Crystals that contain scandium: formation energy and band gap

The table lists formation energy and band gap for 21 crystals that contain scandium. I calculated all values with PBEsol in CP2K 2026.2.

```
crystal           formation energy (eV/atom)  band gap (eV)
Sc2AlN3 (C2/m)                       -1.8364           0.28
Y3Sc2GaN6 (Cm)                       -1.6366           0.28
Y3Sc2AlN6 (Cm)                       -1.7880           0.16
Sc3SN2 (Immm)                        -2.0233           0.00
ScAl2BiO6 (R3)                       -2.6324           2.74
ScTaO4 (P2_1/c)                      -3.3089           2.67
YScIn2N4 (R-3m)                      -0.9234           1.87
ScTaMn4 (P-6m2)                      -0.1892           0.00
ScAl2InSe6 (R3)                      -0.8969           1.17
ScGaSb2 (C222_1)                     -0.4676           0.00
CaScGeH (P-6m2)                      -0.5700           0.00
ScNbPt2 (Amm2)                       -0.8775           0.00
LaScNb2O8 (I-4)                      -3.1030           3.44
ScNbSn4 (I422)                       -0.1702           0.00
Sc6CoTe2 (P-62m)                     -0.6868           0.00
La2ScAlO6 (Cm)                       -3.3066           3.08
ScHfB2 (Pmc2_1)                      -0.6612           0.00
ScInN2 (P-3m1)                       -0.9915           0.61
ScAlGa2O6 (Cm)                       -2.5558           2.96
Y3Sc4InN8 (Pmmm)                     -1.7074           0.15
LaScAl4 (F-43m)                      -0.4407           0.00
```

- The formation energy ranges from -3.3089 eV/atom for ScTaO4 to -0.1702 eV/atom for ScNbSn4.
- The band gap and the formation energy tend to move in opposite directions here.
- One exception: ScAl2InSe6 has a larger band gap than Sc3SN2, 1.17 eV against 0.00 eV, but its formation energy is higher, -0.8969 eV/atom against -2.0233 eV/atom.
- The 5 crystals that contain oxygen have a mean formation energy of -2.9813 eV/atom. The others average -0.9917 eV/atom.